For 6 crystals that contain gold, density, minimum direct gap and mean nearest-neighbour distance were calculated with PBEsol using VASP 6.6.1 and are tabulated below.

| crystal | density (g/cm³) | minimum direct gap (eV) | mean nearest-neighbour distance (Å) |
|---|---|---|---|
| K3AuGe4 (Pmmn) | 4.2 | 0.811 | 2.831 |
| Al2AgAuS4 (P222_1) | 4.9 | 1.209 | 2.315 |
| Li2AuAsO4 (P-42m) | 5.9 | 0.372 | 1.871 |
| ScZr2AuO6 (Pmm2) | 6.2 | 1.752 | 2.012 |
| Al4AgAu3O8 (Imm2) | 8.8 | 0.725 | 1.958 |
| LiAu3O2 (R-3m) | 11.0 | 0.980 | 1.927 |

The density is highest for LiAu3O2 (11.0 g/cm³) and lowest for K3AuGe4 (4.2 g/cm³). Crystals with a higher density mostly have a smaller mean nearest-neighbour distance. The trend does not hold for Al4AgAu3O8 and Li2AuAsO4. Al4AgAu3O8 has the higher density, 8.8 g/cm³ against 5.9 g/cm³, but its mean nearest-neighbour distance is larger, 1.958 Å against 1.871 Å.